# Notes on crystals of space group C2/m that contain nitrogen: effective hole mass and band gap

Calculations with WC in FLEUR MaX-R8.1 give the effective hole mass and band gap of 7 crystals of space group C2/m that contain nitrogen. The table collects the results. The structures used here come from an earlier relaxation with PBEsol. One column differs in kind. The mean atomic mass follows from the formula and is not a calculated result.

| crystal | mean atomic mass (u) | hole mass (mₑ) | band gap (eV) |
|---|---|---|---|
| Sc2Al3GaN6 | 27.05 | 0.515 | 1.667 |
| YScAl2N4 | 30.48 | 0.467 | 0.687 |
| GaAlN2 | 31.18 | 0.640 | 1.863 |
| Sc6AlInN8 | 32.72 | 0.359 | 0.528 |
| Zn3Si2GeN6 | 34.08 | 0.744 | 1.543 |
| Sc6GaInN8 | 35.40 | 0.328 | 0.586 |
| YSc2InN4 | 43.71 | 0.561 | 0.884 |

The effective hole mass reaches its maximum for Zn3Si2GeN6 and its minimum for Sc6GaInN8. The two values are 0.744 mₑ and 0.328 mₑ. On the whole, the effective hole mass is larger where the band gap is larger. This is a tendency, not a law. Not every pair follows this. Sc2Al3GaN6 has a band gap of 1.667 eV, and Zn3Si2GeN6 one of 1.543 eV. The effective hole mass of Sc2Al3GaN6 is smaller, however, at 0.515 mₑ compared with 0.744 mₑ. Of the crystals listed, 3 contain indium. Their mean effective hole mass is 0.416 mₑ. The mean for the remainder is 0.592 mₑ.